Included here are 13 crystals of space group P4mm, each with its volume per atom, formation energy and density. The calculations were carried out in GPAW at the PBE+D3(BJ) level.

| crystal | volume per atom (Å³) | formation energy (eV/atom) | density (g/cm³) |
|---|---|---|---|
| Ba2SnPbF8 | 17.8 | -3.1109 | 5.9 |
| Ba2GaAuF8 | 16.4 | -2.6333 | 5.8 |
| ScCuCl2F2 | 16.6 | -2.1951 | 3.6 |
| ScCuBr2F2 | 18.5 | -2.1343 | 4.6 |
| ScCuI2F2 | 21.4 | -2.0387 | 5.2 |
| NaBiO2 | 15.2 | -1.2843 | 7.2 |
| CdPbO2 | 17.7 | -0.9166 | 8.3 |
| CuBiO2 | 14.1 | -0.7030 | 8.9 |
| AgBiO2 | 15.2 | -0.5980 | 9.5 |
| Li2Be2SeC | 10.7 | -0.3459 | 3.2 |
| In4Au3Sn | 21.8 | -0.0976 | 11.1 |
| Cu4Te3Se | 20.3 | -0.0261 | 7.3 |
| Zn2HgSbP | 23.1 | 0.1547 | 7.0 |

Zn2HgSbP has the largest volume per atom of all entries, at 23.1 Å³. At the other end is Li2Be2SeC, with 10.7 Å³. There is no discernible trend connecting formation energy with volume per atom in this set. The series ScCuCl2F2 16.6 Å³, ScCuBr2F2 18.5 Å³, ScCuI2F2 21.4 Å³ replaces one element by the next member of its group each time, and the volume per atom increases throughout.

Not every crystal in this data set has necessarily been made. The calculations do not settle that question, and some entries are purely theoretical.